Using Quantum ESPRESSO, the minimum direct gap, ionisation energy, interlayer binding energy and electron affinity were calculated at the rev-vdW-DF2 level for 7 sheets that contain tellurium, and the values are summarised in the following table.

```
crystal                             form  minimum direct gap (eV)  ionisation energy (eV)  binding energy of the two layers (J/m²)  electron affinity (eV)
PbBi2Te4   parallel, Te over a deeper Te                     0.59                   5.201                                     0.33                    4.61
MoTe2            turned 180°, Te over Te                     1.11                   5.117                                     0.21                    4.01
GeBi2Te4   parallel, Te over a deeper Te                     0.64                   5.035                                     0.33                    4.40
SnBiSbTe4        turned 180°, Te over Sb                     0.49                   4.986                                     0.31                    4.50
PbSb2Te4   parallel, Te over a deeper Te                     0.40                   4.946                                     0.35                    4.54
WTe2              turned 180°, Te over W                     1.06                   4.884                                     0.36                    3.84
SnSb2Te4   parallel, Te over a deeper Te                     0.35                   4.858                                     0.35                    4.51
```

The minimum direct gap broadly decreases as the electron affinity increases across the table. PbBi2Te4 and SnSb2Te4 depart from this pattern: with 4.61 eV against 4.51 eV, PbBi2Te4 has the larger electron affinity, yet its minimum direct gap of 0.59 eV is larger than the 0.35 eV found for SnSb2Te4.